### Comparison of crystals that contain cadmium by mean nearest-neighbour distance, longitudinal speed of sound and density

The mean nearest-neighbour distance, longitudinal speed of sound and density of 11 crystals that contain cadmium follow, all computed in the unnamed plane-wave code with r2SCAN+D3(BJ).

| crystal | structure | mean nearest-neighbour distance (Å) | longitudinal speed of sound (km/s) | density (g/cm³) |
|---|---|---|---|---|
| TiCd2SiO6 | Fm-3m | 1.9496 | 7.68 | 6.6 |
| Sc3ZnGaCdO8 | R3m | 2.0321 | 7.05 | 5.1 |
| ZnGaIn3CdO8 | R3m | 2.0554 | 5.88 | 6.8 |
| BeCdSn2P4 | I-4 | 2.3211 | 5.36 | 4.5 |
| CdSnP2 | I-42d | 2.5249 | 4.76 | 4.8 |
| CdS | wurtzite | 2.5313 | 4.20 | 4.8 |
| Cd3TeS2 | I-4m2 | 2.5937 | 3.77 | 5.2 |
| CdSe | wurtzite | 2.6409 | 3.61 | 5.6 |
| CdTe | wurtzite | 2.8221 | 3.23 | 5.8 |
| Na6CdBr8 | Fm-3m | 2.8717 | 3.22 | 3.7 |
| Na6CdI8 | Fm-3m | 3.1097 | 2.69 | 4.1 |

Without exception, each step up in mean nearest-neighbour distance is a step down in longitudinal speed of sound. At the top in longitudinal speed of sound stands TiCd2SiO6 with 7.68 km/s, at the bottom Na6CdI8 with 2.69 km/s.

Going down the group, each step reduces the longitudinal speed of sound: CdS 4.20 km/s, CdSe 3.61 km/s, CdTe 3.23 km/s. Of the crystals listed, 3 contain oxygen. Their mean longitudinal speed of sound is 6.87 km/s, that of the others 3.85 km/s.